### Computed electron–phonon coupling constant and c-axis product of resistivity and mean free path for crystals of two elements

Calculated values of the electron–phonon coupling constant and c-axis product of resistivity and mean free path are reported for 10 crystals of two elements. The unnamed code was used throughout, with r2SCAN as the method.

| crystal | structure | electron–phonon coupling λ | c-axis product of resistivity and mean free path (×10⁻¹⁶ Ω m²) |
|---|---|---|---|
| PtRh | P4/nmm | 0.402 | 5.9 |
| Ru3Si2 | P-3m1 | 0.922 | 7.5 |
| TaW2 | CdI2 type | 0.191 | 9.0 |
| AgAu3 | I4/mmm | 0.204 | 9.3 |
| Cu2Sn | P4/nmm | 0.362 | 9.6 |
| PtRu | P4/nmm | 0.471 | 9.7 |
| Ag2O | CdI2 type | 0.485 | 11.4 |
| AgPd | WC type | 0.149 | 13.1 |
| NiTe2 | CdI2 type | 0.477 | 15.8 |
| AlRu5 | P-6m2 | 0.384 | 23.8 |

The largest electron–phonon coupling constant in the table is found for Ru3Si2 (0.922), and the smallest for AgPd (0.149). When the electron–phonon coupling constant is compared with the c-axis product of resistivity and mean free path, no clear pattern emerges. The 3 crystals that contain ruthenium have a mean electron–phonon coupling constant of 0.592, compared with 0.324 for the others.